Sheets that contain sulfur: ionisation energy, electron affinity and minimum direct gap

This section collects ionisation energy, electron affinity and minimum direct gap for 7 sheets that contain sulfur. The values are results of vdW-DF-C09 calculations carried out with SIESTA. Structural relaxation had been done separately, with PBE+D3(BJ), prior to the calculations reported here.

```
crystal                 form  ionisation energy (eV)  electron affinity (eV)  minimum direct gap (eV)
WMoS4               3 layers                     5.3                    4.26                    1.625
Ga2SeS              4 layers                     5.5                    4.01                    1.460
In2SeS              2 layers                     5.8                    4.53                    1.272
MnReS4          single layer                     5.9                    4.94                    1.036
Mo2SeS3         single layer                     5.9                    4.22                    1.719
Zr2Hf3S10           2 layers                     6.3                    5.34                    0.979
Al2Cu2Bi2S3Cl8      2 layers                     6.4                    5.05                    1.347
```

There is a general tendency for the electron affinity to be smaller in crystals whose minimum direct gap is larger. Not every pair follows the rule. For WMoS4 the minimum direct gap is 1.625 eV and for Ga2SeS it is 1.460 eV, yet the electron affinity of WMoS4 (4.26 eV) is larger than that of Ga2SeS (4.01 eV). Among the entries, 3 contain selenium. Their mean minimum direct gap is 1.484 eV, compared with 1.247 eV for the rest. The minimum direct gap ranges from 0.979 eV for Zr2Hf3S10 to 1.719 eV for Mo2SeS3.